The table below lists 9 crystals of space group P6_3/mcm that contain arsenic with their lattice parameter a, band gap, density and formation energy. All of these values come from PBEsol calculations run in VASP 6.6.1.

| crystal | a (Å) | band gap (eV) | density (g/cm³) | formation energy (eV/atom) |
|---|---|---|---|---|
| Nb5As6 | 6.2032 | 0.00 | 7.579 | −0.42 |
| Zr5As4 | 8.2080 | 0.00 | 7.610 | −1.09 |
| La5As3 | 8.9694 | 0.00 | 6.917 | −1.14 |
| Pb5As3H | 8.8021 | 0.00 | 9.805 | 0.11 |
| Ta5As6 | 6.1624 | 0.00 | 11.284 | −0.24 |
| Ba5As3H | 9.3972 | 0.42 | 5.310 | −1.01 |
| Sr5As3H | 8.8913 | 0.57 | 4.603 | −1.08 |
| Sr6GaAs5 | 7.7653 | 0.53 | 4.049 | −1.03 |
| Ca5As3H | 8.3912 | 0.35 | 3.551 | −1.14 |

If you scan the density column, the top value belongs to Ta5As6 with 11.284 g/cm³ and the bottom value to Ca5As3H with 3.551 g/cm³. The density and the band gap mostly pull in opposite directions here. Where the density is higher, the band gap is usually smaller. Not every pair fits. For Sr5As3H the density is 4.603 g/cm³ and for Ca5As3H it is 3.551 g/cm³, so Sr5As3H is ahead there. Its band gap, however, is larger: 0.57 eV for Sr5As3H, 0.35 eV for Ca5As3H.